We calculated volume per atom and longitudinal speed of sound for 18 crystals that contain yttrium. All values come from SevenNet-0 calculations carried out in SevenNet.

| crystal | structure | volume per atom (Å³) | longitudinal speed of sound (km/s) |
|---|---|---|---|
| YCdPd | P-62m | 22.1 | 3.482 |
| YFePt4 | P-6m2 | 17.8 | 3.939 |
| Lu2YBi3O9 | P31m | 14.4 | 4.099 |
| La2YCu3O6 | C2/m | 17.4 | 5.108 |
| LaYCu2O4 | C2/m | 17.0 | 5.198 |
| LaYCo4P4 | C2/m | 14.7 | 5.226 |
| LuYO3 | R32 | 14.3 | 5.668 |
| La2YAlO6 | C2/m | 13.4 | 5.845 |
| YScTaNbO8 | C2 | 12.0 | 5.989 |
| YTaO4 | Cmmm | 13.7 | 6.060 |
| Y3Al2InN6 | P3m1 | 15.7 | 6.108 |
| YAlInN3 | Cm | 14.8 | 6.185 |
| LuYSc2O6 | R3 | 13.6 | 6.300 |
| Y2Al2GaInN6 | P1 | 13.9 | 6.583 |
| YAlInN3 | P3m1 | 12.1 | 6.632 |
| YScInN3 | Imm2 | 13.2 | 6.673 |
| YAl4Ga4InN10 | Pm | 10.0 | 7.076 |
| YSc4Al2N7 | Cm | 11.2 | 8.685 |

There is a general tendency for a higher longitudinal speed of sound to go with a smaller volume per atom. The tendency does not hold for Y2Al2GaInN6 and YScTaNbO8. Although the longitudinal speed of sound of Y2Al2GaInN6 is higher (6.583 km/s compared with 5.989 km/s), its volume per atom of 13.9 Å³ is larger than the 12.0 Å³ of YScTaNbO8. Of the crystals in the table, 7 contain nitrogen. Their mean longitudinal speed of sound is 6.849 km/s, against 5.174 km/s for the others. The longitudinal speed of sound ranges from 3.482 km/s for YCdPd to 8.685 km/s for YSc4Al2N7.